Below, density and lattice parameter a for 9 crystals with the bcc structure. All of it was calculated in MACE at the MACE-MPA-0 level.

| crystal | density (g/cm³) | a (Å) |
|---|---|---|
| Ca | 1.59 | 4.3729 |
| W | 19.08 | 3.1747 |
| Au | 17.96 | 3.3146 |
| Mg | 1.78 | 3.5656 |
| K | 0.87 | 5.3089 |
| Nb | 8.45 | 3.3170 |
| In | 6.93 | 3.8031 |
| Li | 0.57 | 3.4297 |
| Sc | 3.04 | 3.6618 |

- As the density goes up, the lattice parameter a mostly goes down.
- Take In and Li: the density is higher for In (6.93 g/cm³ against 0.57 g/cm³), but the lattice parameter a is larger (3.8031 Å against 3.4297 Å).
- The highest density belongs to W, at 19.08 g/cm³, and the lowest density to Li, at 0.57 g/cm³.